The table lists band gaps for 11 crystals that contain zinc, calculated with LAK in VASP 6.6.1. Structures were relaxed beforehand with PBEsol. The formula alone gives the mean atomic mass. It is not a calculated result.

```
crystal               band gap (eV)  mean atomic mass (u)
KZn9Co2 (P6/mmm)                0.0                  62.1
MnZnTe2 (P4/mmm)                0.0                  93.9
Zn3Hg3SeS5 (P3m1)               0.3                  86.4
Ba2Zn3As2O2 (I4/mmm)            0.8                  72.5
MgZn3TeS3 (P3m1)                1.1                  55.5
Zn3Cd3Se5S (P3m1)               1.6                  80.0
Zn2SbAsO7 (C2/m)                2.0                  39.9
ZnGa4CdO8 (F-43m)               2.9                  41.8
TiZnO3 (R-3)                    3.7                  32.2
ZrZnO3 (R3c)                    4.6                  40.9
ZnAl2O4 (spinel)                5.0                  26.2
```

- For the 6 crystals that contain oxygen, the band gap averages 3.2 eV. The remaining crystals average 0.6 eV.
- Where the band gap is larger, the mean atomic mass is mostly lower.
- Zn3Cd3Se5S is an exception: its band gap is larger than that of KZn9Co2 (1.6 eV against 0.0 eV), yet its mean atomic mass is higher (80.0 u against 62.1 u).

The calculations leave open whether every crystal here can be made. Some exist only on paper.